**Calculated Poisson's ratio and minimum optical phonon frequency of crystals that contain chromium**

The table below lists 7 crystals that contain chromium with their Poisson's ratio and minimum optical phonon frequency. All values were calculated with SevenNet-l3i5 in SevenNet 0.13.0.

```
crystal     structure  Poisson's ratio  min. optical phonon at Γ (cm⁻¹)
HfTi4CrN6        P3m1             0.33                               58
CrW3O12        P4/mmm             0.26                             -457
TaCrN2          P-3m1             0.27                              109
Hf3CrMo2N6       P3m1             0.31                               42
Hf4Cr2C3N3         Pm             0.34                               75
TiCr4CN4         P3m1             0.31                               98
HfCrSb2         P-3m1             0.29                              116
```

HfCrSb2 comes out on top in minimum optical phonon frequency, at 116 cm⁻¹, while CrW3O12 sits at the bottom with -457 cm⁻¹. In this table there is no clear relation between Poisson's ratio and minimum optical phonon frequency. Phonon frequencies below zero in this table are imaginary frequencies written with a minus sign. Any such frequency means the structure cannot be stable in this form. Keep in mind that not every crystal listed here has necessarily been made. Some are known only from calculations, and these calculations cannot show whether they can be made.